### Computed mean nearest-neighbour distance, minimum direct gap and formation energy, crystals of space group C2/m that contain oxygen

The table below lists the mean nearest-neighbour distance, minimum direct gap and formation energy of 11 crystals of space group C2/m that contain oxygen, which we calculate with PBEsol in VASP.

```
crystal,mean nearest-neighbour distance (Å),minimum direct gap (eV),formation energy (eV/atom)
ZrO2,2.0033,4.621,-3.4745
HfO2,1.9841,5.174,-3.5975
Ta8Ag2O21,1.9829,2.257,-2.6349
Li4MgCdO4,1.9706,1.719,-1.8165
ScAlSb2O6,1.9528,1.705,-2.1215
SiSn3O8,1.9031,1.271,-1.9666
Mg2SiGeO6,1.8776,3.629,-2.4354
Zr2SiGeO8,1.8739,1.280,-2.7662
InAsOF5,1.8647,1.554,-2.0022
ZrSi2GeO8,1.8285,2.958,-2.5947
ZrSi3O8,1.8088,3.008,-2.8533
```

Most crystals that have a higher formation energy show a smaller minimum direct gap. Compare Li4MgCdO4 with Zr2SiGeO8: Li4MgCdO4 has the higher formation energy, −1.8165 eV/atom against −2.7662 eV/atom, while its minimum direct gap of 1.719 eV is larger than the 1.280 eV of Zr2SiGeO8. A further case is Mg2SiGeO6, which has a higher formation energy than Ta8Ag2O21 (−2.4354 eV/atom and −2.6349 eV/atom) but a minimum direct gap that is larger than the one for Ta8Ag2O21 (3.629 eV versus 2.257 eV). The minimum direct gap ranges from 1.271 eV for SiSn3O8 to 5.174 eV for HfO2.